I ran PBEsol calculations in VASP on 11 crystals of space group P4/mmm, and the table below collects their density, volume per atom, density of states near the Fermi level and formation energy.

| crystal | density (g/cm³) | volume per atom (Å³) | DOS within 0.2 eV of the Fermi level (states/eV per atom) | formation energy (eV/atom) |
|---|---|---|---|---|
| La6ZnSiC2 | 6.0 | 26.274 | 0.99 | -0.1520 |
| CsZn4As3 | 5.7 | 22.546 | 0.07 | -0.2758 |
| Li2AlPTe | 3.5 | 19.149 | 0.19 | -0.5250 |
| Ta2NbMo3 | 12.6 | 16.317 | 0.60 | -0.1731 |
| Ti4Ag3Ir | 9.1 | 16.195 | 1.29 | -0.1376 |
| AlAuPd6 | 12.2 | 14.672 | 0.92 | -0.3513 |
| Hf2AlInO6 | 7.5 | 13.098 | 0.07 | -2.3302 |
| Na2TiCrO6 | 3.8 | 10.584 | 0.27 | -2.0985 |
| ZrTi3N4 | 6.0 | 10.047 | 0.41 | -1.8999 |
| Ti2NbMoN4 | 7.2 | 9.782 | 0.53 | -1.3554 |
| LiNiO2 | 5.3 | 7.698 | 0.69 | -1.2201 |

As a rule, the volume per atom is larger where the formation energy is higher, with some exceptions. LiNiO2 and Hf2AlInO6 do not fit the tendency. With -1.2201 eV/atom against -2.3302 eV/atom, LiNiO2 has the higher formation energy, while its volume per atom of 7.698 Å³ is smaller than the 13.098 Å³ of Hf2AlInO6. I find the highest formation energy for Ti4Ag3Ir (-0.1376 eV/atom) and the lowest for Hf2AlInO6 (-2.3302 eV/atom). Averaged over the 3 crystals that contain oxygen, the formation energy is -1.8829 eV/atom, against -0.6088 eV/atom for the rest.